The table below lists 6 films that contain cobalt with their work function, net spin moment per atom and surface energy, all of them calculated with PBE in Quantum ESPRESSO 7.5.

| crystal | crystal structure | film | work function (eV) | net moment per atom (μB) | surface energy (J/m²) |
|---|---|---|---|---|---|
| Sr2CoReO6(100) | I4/m | 11.2 Å | 3.979 | 0.20 | 0.882 |
| CoAg(11-20) | WC type | 6.8 Å | 4.294 | 0.89 | 0.976 |
| Co4Ir(001) | C2/m | 5.4 Å | 4.405 | 1.57 | 2.648 |
| FeCo2Ge(110) | Heusler | 4.1 Å | 4.579 | 1.33 | 1.681 |
| CoCu(10-10) | P-3m1 | 4.4 Å | 4.699 | 0.88 | 1.811 |
| Co2Cu(110) | I4/mmm | 3.6 Å | 4.737 | 1.25 | 2.082 |

Looking across the table, a higher surface energy tends to come with a larger net spin moment per atom. Compare CoCu(10-10) with CoAg(11-20). The surface energy is higher for CoCu(10-10) (1.811 J/m² against 0.976 J/m²), but the net spin moment per atom of CoCu(10-10) is smaller (0.88 μB against 0.89 μB). Co4Ir(001) comes out with the highest surface energy in the table, 2.648 J/m², while Sr2CoReO6(100) has the lowest, 0.882 J/m².